## A comparison of density of states near the Fermi level, maximum atomic spin moment and degree of spin polarisation near the Fermi level for crystals that contain vanadium

The table below lists the density of states near the Fermi level, maximum atomic spin moment and degree of spin polarisation near the Fermi level of 6 crystals that contain vanadium, all of which were calculated with optB88-vdW in SIESTA 5.4.2.

```
crystal   structure  DOS within 0.2 eV of the Fermi level (states/eV per atom)  max. spin moment of an atom (μB)  degree of spin polarisation (%)
V2AgSbO6         R3                                                      0.630                              1.28                              100
VMoSe4        P-6m2                                                      0.159                              1.04                               37
VCrSe2S2       P3m1                                                      0.262                              0.94                               36
ZrVTe2S2      P-6m2                                                      0.900                              0.83                               27
VMoS4         P-6m2                                                      0.287                              0.77                               41
ScV2IN2       P-6m2                                                      0.790                              0.50                                0
```

In most cases, the crystals with a larger maximum atomic spin moment are also the ones whose degree of spin polarisation near the Fermi level is higher, so the two properties tend to rise together. An example that breaks the trend is VCrSe2S2, whose maximum atomic spin moment of 0.94 μB is larger than the 0.77 μB of VMoS4, but whose degree of spin polarisation near the Fermi level of 36 % is lower than the 41 % of VMoS4.